## Crystals of space group Pm compared by minimum direct gap and formation energy

We calculated the minimum direct gap and formation energy of 17 crystals of space group Pm. The method was r2SCAN, and the runs were done in VASP.

```
crystal      minimum direct gap (eV)  formation energy (eV/atom)
AlIn7N8                        0.362                      −0.283
Si4Ge6SnPb                     0.423                       0.099
Ga8Sb2As3P3                    0.480                      −0.375
ZnGa2SnN4                      0.606                      −0.349
Si3Ge5                         0.629                       0.013
AlIn2As3                       0.756                      −0.457
In4AsP3                        0.805                      −0.366
Zr2BiAs3S12                    1.047                      −0.529
Zn7HgTe8                       1.272                      −0.512
ScAl3In4N8                     1.430                      −0.829
TiSi2GeO8                      1.790                      −2.721
WPbO5                          1.860                      −1.583
Si3Sn3N8                       1.961                      −0.447
MgCd3S4                        2.077                      −1.012
Mg3Zn5O8                       2.090                      −2.139
Al4AsP3                        2.142                      −0.708
Al3In2B3N8                     2.382                      −0.807
```

In the table, Al3In2B3N8 has the largest minimum direct gap. That value is 2.382 eV. At the other end sits AlIn7N8, with 0.362 eV. Now compare the formation energy with the minimum direct gap. Crystals whose formation energy is higher mostly have a smaller minimum direct gap. This is a tendency, not a strict rule.

Not every pair follows this. For Al4AsP3, the formation energy is −0.708 eV/atom, above the −2.721 eV/atom of TiSi2GeO8. But the minimum direct gap of Al4AsP3 is 2.142 eV, which is larger than the 1.790 eV of TiSi2GeO8. Take the 3 crystals that contain oxygen as one group. Their minimum direct gap averages 1.913 eV. Everything else averages 1.169 eV.